Here are band gaps for 15 crystals of space group Cm. None of these are measured. They were calculated with GLLB-SC in GPAW. The crystal structures were relaxed beforehand with PBEsol. Mean atomic mass comes from the formula alone. No calculation is needed.

| crystal | mean atomic mass (u) | band gap (eV) |
|---|---|---|
| Hg3PbTe2Se2 | 152.76 | 0.7 |
| Pb4TeSe2S | 143.30 | 1.0 |
| Tl3AsSe2S | 125.44 | 1.1 |
| Zn4CdTe5 | 101.19 | 1.7 |
| InAlSb2 | 96.33 | 1.1 |
| MgCd5TeSe5 | 92.40 | 1.5 |
| ZnCdSe2 | 83.93 | 1.8 |
| Zn5CdTe2S4 | 68.56 | 1.6 |
| Zn4Be2TeSe3S2 | 59.01 | 2.5 |
| Mg4TeSe3 | 57.72 | 4.1 |
| Ge2SnC3 | 50.00 | 2.4 |
| YGa2N3 | 45.06 | 2.4 |
| BaSr3Si4N8 | 39.04 | 5.3 |
| Al8AsP7 | 31.72 | 1.2 |
| AlGaB2N4 | 21.79 | 5.8 |

Sort the crystals by band gap. The mean atomic mass then mostly falls along the list. So a larger band gap tends to go with a lower mean atomic mass. Compare Zn4Be2TeSe3S2 with Al8AsP7. Zn4Be2TeSe3S2 has the larger band gap: 2.5 eV against 1.2 eV. Its mean atomic mass is higher, though: 59.01 u against 31.72 u.

Consider the 3 crystals that contain nitrogen. On average their band gap is 4.5 eV. The remaining crystals average 1.7 eV. AlGaB2N4 has the largest band gap, at 5.8 eV. Hg3PbTe2Se2 has the smallest, at 0.7 eV.